# Crystals of space group Cm, density of states near the Fermi level, formation energy and volume per atom

I calculated the density of states near the Fermi level, formation energy and volume per atom of 6 crystals of space group Cm with PBEsol, using GPAW 26.7.0, and collected the results in the table below. The mean atomic mass is not a result of the calculations. It follows directly from each formula.

| crystal | DOS within 0.2 eV of the Fermi level (states/eV per atom) | formation energy (eV/atom) | mean atomic mass (u) | volume per atom (Å³) |
|---|---|---|---|---|
| SiPb2C | 0.4 | 0.50 | 113.62 | 21.34 |
| PtGe4Te3Se2 | 0.6 | -0.14 | 102.63 | 22.63 |
| Al4Co3 | 0.6 | -0.34 | 40.68 | 12.75 |
| W2MoSi5Ge | 0.1 | -0.42 | 75.19 | 13.63 |
| NbWAs2P2 | 0.4 | -0.47 | 81.42 | 16.22 |
| Al4Rh3 | 0.4 | -0.74 | 59.52 | 14.84 |

The volume per atom ranges from 12.75 Å³ for Al4Co3 up to 22.63 Å³ for PtGe4Te3Se2. I see a tendency for crystals with a larger volume per atom to have a higher mean atomic mass too, with some exceptions. This does not hold for PtGe4Te3Se2 and SiPb2C: PtGe4Te3Se2 has the larger volume per atom of the two, 22.63 Å³ against 21.34 Å³, and still the lower mean atomic mass, 102.63 u against 113.62 u.